**Table of Debye temperature, Poisson's ratio, formation energy and entropy at 298 K: crystals of space group Pnma**

This table holds the Debye temperature, Poisson's ratio, formation energy and entropy at 298 K of 10 crystals of space group Pnma. All values were computed in VASP at the PBEsol level.

| crystal | elastic Debye temperature (K) | Poisson's ratio | formation energy (eV/atom) | entropy at 298 K (J/(K·mol of atoms)) |
|---|---|---|---|---|
| TiB | 978.4 | 0.1493 | -0.89 | 13.7 |
| TiSi | 667.1 | 0.2229 | -0.85 | 19.9 |
| TiNiSi | 619.5 | 0.2502 | -0.91 | 22.3 |
| ZrMoSi | 498.5 | 0.2663 | -0.78 | 25.3 |
| ZrNiSi | 536.3 | 0.2486 | -0.98 | 25.7 |
| PtSi | 339.6 | 0.3252 | -0.74 | 31.0 |
| CuAsS | 313.8 | 0.3253 | -0.19 | 32.5 |
| TaPtSi | 320.4 | 0.3467 | -0.77 | 32.8 |
| LaSi | 312.0 | 0.2592 | -0.78 | 34.3 |
| LuPtSi | 304.2 | 0.3009 | -1.23 | 35.8 |

The entropy at 298 K ranges from 13.7 J/(K·mol of atoms) for TiB up to 35.8 J/(K·mol of atoms) for LuPtSi. In most cases a crystal whose entropy at 298 K is higher than another's has a Debye temperature that is lower. One case against the tendency: ZrNiSi has an entropy at 298 K of 25.7 J/(K·mol of atoms) and ZrMoSi one of 25.3 J/(K·mol of atoms), but the Debye temperature of ZrNiSi (536.3 K) is higher than that of ZrMoSi (498.5 K). Averaged over the 3 crystals that contain titanium, the entropy at 298 K is 18.6 J/(K·mol of atoms). Over the rest it is 31.1 J/(K·mol of atoms).